### Computed values of volume per atom and minimum direct gap in crystals that contain lead

Each row of the table is one of 10 crystals that contain lead. The columns hold volume per atom and minimum direct gap. These were obtained from calculations with r2SCAN+rVV10 in the unnamed code.

```
crystal             structure  volume per atom (Å³)  minimum direct gap (eV)
Pb5Te3Se2                R-3m                31.976                     0.77
SiSn2PbO8                  P2                11.059                     1.58
SnPbO2                 Cmc2_1                17.864                     2.13
BaTi2PbO6              P4/mmm                12.358                     2.28
Ba2Ti3PbO9              P-3m1                12.448                     2.47
SnPbO3                   Cmcm                13.856                     2.60
PbZrO3       cubic perovskite                14.279                     2.84
ZrTiPb2O6               Fm-3m                13.110                     2.89
SnPbO3       cubic perovskite                13.416                     3.46
Ba4Zr5PbO15              Cmmm                14.655                     3.95
```

The largest volume per atom in the table is that of Pb5Te3Se2, 31.976 Å³. The smallest is that of SiSn2PbO8, 11.059 Å³. The volume per atom does not follow the minimum direct gap in any clear way here.